## Volume per atom and net spin moment per atom outside the frozen 4f shells of crystals that contain cobalt: calculated values

For 17 crystals that contain cobalt, the volume per atom and net spin moment per atom outside the frozen 4f shells were computed with PBE in VASP, and the results appear in the table.

| crystal | structure | volume per atom (Å³) | net moment per atom, without frozen 4f (μB) |
|---|---|---|---|
| LaHoCo10 | Imm2 | 14.09 | 1.151 |
| SmMn16Co12 | I-43m | 11.53 | 1.147 |
| TmFe2Co2C | Cmm2 | 12.11 | 0.808 |
| PrV4Mn4Co4 | I4/mmm | 13.36 | 0.552 |
| Sm2Ga2Co5 | R-3m | 15.38 | 0.359 |
| Nd2FeCo17Si8 | Fmmm | 12.24 | 0.295 |
| DyCo5Ni4Ge4 | I4/mcm | 12.99 | 0.200 |
| Sm3Co2B6 | P6_3/m | 14.46 | 0.054 |
| Li2DyCo | P-43m | 17.36 | 0.000 |
| Tb4LuCo2As | I4/mcm | 22.66 | 0.000 |
| Dy6GaCo2 | Immm | 24.09 | 0.000 |
| TmCo2Ge3 | Pbcm | 15.78 | 0.000 |
| La3Tm12Co2Cu | P-62m | 28.12 | 0.000 |
| Tm2ZnBeCo2 | P2_1/m | 16.01 | 0.000 |
| Dy3Co6Sn5 | Immm | 18.40 | 0.000 |
| Er2Mg3Co2 | Pnma | 20.00 | 0.000 |
| ErAl6Co6 | Immm | 13.49 | 0.000 |

No crystal in the table exceeded the volume per atom of La3Tm12Co2Cu, which came to 28.12 Å³, and none fell below the 11.53 Å³ of SmMn16Co12. Crystals with a larger net spin moment per atom outside the frozen 4f shells mostly had a smaller volume per atom. A counterexample came from LaHoCo10 and Nd2FeCo17Si8: with 1.151 μB the net spin moment per atom outside the frozen 4f shells of LaHoCo10 was larger than the 0.295 μB of Nd2FeCo17Si8, but its volume per atom of 14.09 Å³ was larger than 12.24 Å³.